This table lists the density and effective hole mass of 19 crystals that contain bismuth, calculated with r2SCAN in the unnamed code.

```
crystal           structure  density (g/cm³)  hole mass (mₑ)
Li9BiSb2               Immm             3.97           0.276
Sr2NbBiO6              Amm2             4.13           1.527
Ba3Na3BiP2              P-6             4.42           0.303
Al2In2BiP3             Amm2             4.74           0.151
Ba2Na4SrCaBi4          C2/m             5.41           0.134
LaSc2BiO6             P-3m1             5.97           1.595
Li2BiSbO6              P4/m             6.13           1.588
SrBiSbO6               P312             6.21           4.041
LaAl2BiO6             P-3m1             6.26           1.999
BiTeF                P6_3mc             7.04           0.538
BiVO4                P4/nbm             7.11           0.472
AlBiO3             P6_3/mmc             7.37           1.222
LaBi2ClO4            P4/mmm             7.62           1.044
LaAl2BiO6             I-42m             7.65           1.248
LiBiO2                 R-3m             7.66           1.215
YBiTeO2                I4mm             7.71           0.420
LaBiTeO2               I4mm             7.90           0.604
NbBiO4                P-4m2             8.12           0.742
LaNiBi         half-Heusler             8.96           0.172
```

At 4.041 mₑ, the effective hole mass of SrBiSbO6 is the largest effective hole mass here. The smallest effective hole mass is that of Ba2Na4SrCaBi4, at 0.134 mₑ. Knowing the density of a crystal here doesn't tell you much about its effective hole mass. Li2BiSbO6 and SrBiSbO6 have nearly the same density (6.13 g/cm³ and 6.21 g/cm³), but clearly different values of effective hole mass: 1.588 mₑ and 4.041 mₑ. On average, the effective hole mass is 1.968 mₑ for the 3 crystals that contain antimony and 0.837 mₑ for the rest.